The 6 crystals that contain boron in the table come with their estimated Vickers hardness, elastic constant C44 and Debye temperature. These are PBE+D3 results from CP2K.

| crystal | estimated Vickers hardness (GPa) | C44 (GPa) | elastic Debye temperature (K) |
|---|---|---|---|
| In2BP3 (I-4m2) | 5.91 | 44.90 | 357.91 |
| AlBSbAs (R3m) | 8.33 | 45.91 | 411.45 |
| GaBSbAs (R3m) | 8.64 | 49.18 | 384.66 |
| GaBP2 (R3m) | 12.27 | 74.68 | 610.68 |
| B4SbAs3 (P-43m) | 16.98 | 130.67 | 603.93 |
| BAs (zinc blende) | 19.25 | 147.39 | 676.44 |

Of all entries, BAs has the highest Debye temperature, 676.44 K. In2BP3 has the lowest one, 357.91 K. Crystals with a higher Debye temperature mostly have a higher elastic constant C44 as well. AlBSbAs and GaBSbAs go against this tendency. AlBSbAs has the higher Debye temperature (411.45 K against 384.66 K), but its elastic constant C44 is lower (45.91 GPa against 49.18 GPa).